The table lists the minimum direct gap and surface energy of 7 films that contain sulfur. All values were calculated with PBEsol in GPAW 26.7.0.

| crystal | crystal structure | film | minimum direct gap (eV) | surface energy (J/m²) |
|---|---|---|---|---|
| CsSO2F(010) | Pnma | 6.3 Å | 4.408 | 0.158 |
| ZnS(11-20) | wurtzite | 3.8 Å | 3.147 | 0.414 |
| YS2(010) | C2/m | 8.5 Å | 1.769 | 0.753 |
| ZrSnS4(110) | Imma | 5.1 Å | 1.212 | 0.415 |
| ZrS2(010) | P2_1/c | 6.3 Å | 1.038 | 1.058 |
| Hg5Te4S(100) | Imm2 | 6.8 Å | 0.814 | 0.204 |
| Pb4TeSe2S(100) | I4/mmm | 15.4 Å | 0.348 | 0.295 |

The surface energy varies without a clear dependence on the minimum direct gap. Across the table, the minimum direct gap is largest for CsSO2F(010) and smallest for Pb4TeSe2S(100). The two values are 4.408 eV and 0.348 eV.